The table lists the transverse speed of sound, longitudinal speed of sound, Poisson's ratio and effective electron mass of 10 crystals of space group I-4 that contain arsenic, all calculated with r2SCAN in VASP.

\begin{tabular}{lrrrr}
\hline
crystal & transverse speed of sound (km/s) & longitudinal speed of sound (km/s) & Poisson's ratio & electron mass (mₑ) \\
\hline
Be2SiSnAs4 & 3.371 & 5.59 & 0.21 & 0.30 \\
Be2SiGeAs4 & 3.681 & 6.01 & 0.20 & 0.31 \\
MgHgGe2As4 & 2.334 & 4.28 & 0.29 & 0.03 \\
Cd2SiGeAs4 & 2.497 & 4.54 & 0.28 & 0.05 \\
GaInCdSiAs4 & 2.632 & 4.68 & 0.27 & 0.05 \\
Mg2SiGeAs4 & 2.825 & 5.18 & 0.29 & 0.52 \\
Mg2SiSnAs4 & 2.663 & 4.92 & 0.29 & 0.14 \\
AlGa4As5 & 3.081 & 5.24 & 0.24 & 0.07 \\
Ga4InAs5 & 2.836 & 4.87 & 0.24 & 0.04 \\
BeCdGe2As4 & 2.823 & 4.88 & 0.25 & 0.21 \\
\hline
\end{tabular}

Where the effective electron mass is larger, the longitudinal speed of sound is usually higher too. Compare Mg2SiGeAs4 and Be2SiSnAs4. Although the effective electron mass of Mg2SiGeAs4 is larger (0.52 mₑ against 0.30 mₑ), its longitudinal speed of sound (5.18 km/s) is lower than the 5.59 km/s of Be2SiSnAs4.

Also at odds with the tendency are BeCdGe2As4 and AlGa4As5. With 0.21 mₑ against 0.07 mₑ, BeCdGe2As4 has the larger effective electron mass, while its longitudinal speed of sound is lower (4.88 km/s compared with 5.24 km/s for AlGa4As5). On average, the effective electron mass is 0.05 mₑ for the 3 crystals that contain gallium and 0.22 mₑ for the rest. Among these crystals, Mg2SiGeAs4 has the largest effective electron mass, at 0.52 mₑ, while MgHgGe2As4 has the smallest, at 0.03 mₑ.